### Formation energy and shear modulus of selected crystals that contain carbon

The formation energy and shear modulus of 11 crystals that contain carbon were determined by PET-OMAD-S calculations in UPET 0.3.1 and are presented below. The mean atomic mass is fixed by the chemical formula and therefore does not depend on the calculations.

| crystal | formation energy (eV/atom) | mean atomic mass (u) | shear modulus (GPa) |
|---|---|---|---|
| ZnSnSeC (I2_12_12_1) | 0.27 | 68.77 | 37.6 |
| Si4Ge4SnC (Cm) | 0.17 | 53.36 | 45.2 |
| HfSiC2 (R3m) | 0.00 | 57.65 | 54.6 |
| Nb4Si3C (Pm-3m) | -0.11 | 58.49 | 72.8 |
| TaNbC2 (Pmm2) | -0.26 | 74.47 | 118.9 |
| Sr2LiCBr (P4/mmm) | -0.39 | 54.82 | 26.0 |
| Ta2WC3 (C2/m) | -0.39 | 96.96 | 150.9 |
| Hf3W3C5N (P31m) | -0.41 | 96.75 | 148.2 |
| TiNbAlC (P3m1) | -0.68 | 44.94 | 105.9 |
| Ti3Ta2NbC6 (P2/m) | -0.87 | 55.87 | 161.5 |
| Zr3CN2 (Immm) | -1.68 | 52.28 | 144.9 |

With some exceptions, the crystals with a higher formation energy show a lower shear modulus. One departure from the trend concerns HfSiC2 and Sr2LiCBr: the formation energy of HfSiC2 is higher (0.00 eV/atom versus -0.39 eV/atom), yet its shear modulus (54.6 GPa) is higher than that of Sr2LiCBr (26.0 GPa). The formation energy ranges from -1.68 eV/atom for Zr3CN2 to 0.27 eV/atom for ZnSnSeC.